Table of band gap and volume per atom for crystals with the zinc-blende structure

For 6 crystals with the zinc-blende structure, band gap and volume per atom were calculated with LAK using VASP and are tabulated below. The mean atomic mass requires no calculation, only the formula.

| crystal | band gap (eV) | volume per atom (Å³) | mean atomic mass (u) |
|---|---|---|---|
| GeC | 2.369 | 12.2 | 42 |
| TiGe | 0.593 | 26.3 | 60 |
| CdSe | 1.233 | 30.3 | 96 |
| HfN | 0.000 | 14.9 | 96 |
| TaC | 0.000 | 14.3 | 96 |
| HgSe | 0.000 | 31.5 | 140 |

A larger band gap tends to go with a lower mean atomic mass, with some exceptions. The trend does not hold for CdSe and TiGe. CdSe has the larger band gap, 1.233 eV against 0.593 eV, but its mean atomic mass is higher, 96 u against 60 u.